**Computed distance to the site's neighbours and change in volume per atom across point defects in crystals that contain germanium**

The values below are distance to the site's neighbours and change in volume per atom of 19 point defects in crystals that contain germanium, computed with PBEsol as implemented in GPAW 26.7.0.

| crystal | crystal structure | defect | mean distance to neighbours (Å) | change in volume (%) |
|---|---|---|---|---|
| Si4GeC3 | P-43m | 6.25% P | 1.965 | -0.54 |
| Si2Ge3Sn | I-4m2 | 6.67% C | 1.997 | -4.63 |
| Si3GeC2 | Cm | In-doped, cell of 24 atoms | 2.163 | 3.35 |
| Si3Ge5 | P3m1 | P-doped, cell of 48 atoms | 2.363 | -0.32 |
| SiGe7 | Amm2 | P-doped, cell of 32 atoms | 2.432 | 0.40 |
| SiGe | Cmc2_1 | 6.25% Ga, +2.4% biaxial strain in the (10-10) plane | 2.462 | -0.36 |
| Si4Ge3Sn | Pmm2 | 25% P, +4.5% biaxial strain in the (010) plane | 2.482 | -1.02 |
| SiGe2Sn | P3m1 | Ta-doped, cell of 36 atoms | 2.491 | -0.69 |
| Si7Ge5 | P3m1 | 20% Al | 2.503 | 0.53 |
| Cu2HgGeS4 | I-42m | 25% Cd | 2.515 | 6.48 |
| Fe3Ge | Cu3Au type | 25% Si | 2.516 | -1.21 |
| GePb | zinc blende | 6.25% Al | 2.519 | -2.09 |
| MnTl2GeTe4 | I-42m | Al-doped, cell of 32 atoms | 2.641 | -1.26 |
| Si5Ge4C | Imm2 | 25% Bi | 2.673 | 7.14 |
| Si2Ge9C | P3m1 | Bi-doped, cell of 36 atoms | 2.690 | 2.42 |
| NiPdSiGe | Pmm2 | 25% Sn | 2.694 | 3.23 |
| Mo4Si3Ge5 | Pm | 10% As | 2.759 | 0.13 |
| Ge4SnTe4Se | Cm | Sb-doped, cell of 30 atoms | 2.865 | -1.47 |
| Ge2Sn3 | Cm | 25% Si | 2.899 | -1.23 |

No clear tendency links the distance to the site's neighbours of these crystals to their change in volume per atom.